Using VASP and PBEsol, we obtained the volume per atom and band gap of 9 crystals that contain scandium, listed in the table that follows.

```json
[
  {"crystal": "LuYSc2O6 (P4/mmm)", "volume per atom (Å³)": 12.438, "band gap (eV)": 2.42},
  {"crystal": "Rb2ScAgCl6 (P4/mmm)", "volume per atom (Å³)": 27.187, "band gap (eV)": 1.69},
  {"crystal": "Y2Sc2In3N7 (Imm2)", "volume per atom (Å³)": 12.715, "band gap (eV)": 1.16},
  {"crystal": "Y2Sc4AlGaN8 (Fmmm)", "volume per atom (Å³)": 11.465, "band gap (eV)": 0.36},
  {"crystal": "YSc6N7 (R-3m)", "volume per atom (Å³)": 11.616, "band gap (eV)": 0.00},
  {"crystal": "ScBN2 (P-6m2)", "volume per atom (Å³)": 10.308, "band gap (eV)": 0.00},
  {"crystal": "Sc2GeTe4 (Cmme)", "volume per atom (Å³)": 27.961, "band gap (eV)": 0.00},
  {"crystal": "ScVN2 (R-3m)", "volume per atom (Å³)": 9.588, "band gap (eV)": 0.00},
  {"crystal": "Sc3CuAu2Si3 (Amm2)", "volume per atom (Å³)": 16.331, "band gap (eV)": 0.00}
]
```

The volume per atom ranges from 9.588 Å³ for ScVN2 to 27.961 Å³ for Sc2GeTe4. The band gap and the volume per atom vary largely independently of each other across the table.